# Films that contain tellurium and their calculated band gap and ionisation energy

This brief covers 14 films that contain tellurium. Their band gap and ionisation energy, as listed in the table, were calculated with PBEsol in VASP. All calculations start from geometries previously relaxed with PBE.

| crystal | crystal structure | film | band gap (eV) | ionisation energy (eV) |
|---|---|---|---|---|
| Sc2Te2Se(11-20) | P-6m2 | 4.4 Å | 0.392 | 5.030 |
| GeSn2Te2Se(11-20) | P3m1 | 6.5 Å | 0.533 | 4.784 |
| BaCd2TeC(11-20) | P3m1 | 8.8 Å | 0.650 | 3.914 |
| GeTe(001) | Pnma | 6.4 Å | 0.655 | 4.872 |
| GaInTeSe(100) | C2 | 12.7 Å | 0.759 | 5.117 |
| BiSbTe2S(010) | C2/m | 8.4 Å | 0.909 | 5.013 |
| Ga4TeSe5(010) | – | 12 Å, Te at the surface | 1.112 | 5.250 |
| Zn3Te2S(100) | I-4m2 | 6.3 Å | 1.336 | 5.253 |
| ZnBe3TeSe2S(010) | Cm | 11.4 Å | 1.630 | 5.868 |
| Na2Au2TeSe(010) | Amm2 | 9.3 Å | 1.959 | 5.197 |
| CdPbTeS(11-20) | R3m | 4.3 Å | 2.111 | 5.320 |
| Mg4Te3Se(11-20) | P3m1 | 11.3 Å | 2.408 | 5.872 |
| Zn3TeSeS(11-20) | P3m1 | 4.1 Å | 2.511 | 5.812 |
| Cs2TeCl6(111) | Fm-3m | 18.7 Å | 2.764 | 6.146 |

The table shows a tendency for ionisation energy and band gap to increase together: where the ionisation energy is higher, the band gap is mostly larger. Sc2Te2Se(11-20) and BaCd2TeC(11-20) run against this tendency. The ionisation energy of Sc2Te2Se(11-20) is higher (5.030 eV against 3.914 eV), yet its band gap is smaller (0.392 eV against 0.650 eV). A further exception concerns Zn3Te2S(100) and Na2Au2TeSe(010). Zn3Te2S(100) has the higher ionisation energy (5.253 eV against 5.197 eV), yet its band gap (1.336 eV) is smaller than that of Na2Au2TeSe(010) (1.959 eV). The band gap ranges from 0.392 eV for Sc2Te2Se(11-20) to 2.764 eV for Cs2TeCl6(111). Ga4TeSe5(010) and CdPbTeS(11-20) have nearly the same ionisation energy (5.250 eV and 5.320 eV) but clearly different values of band gap (1.112 eV and 2.111 eV).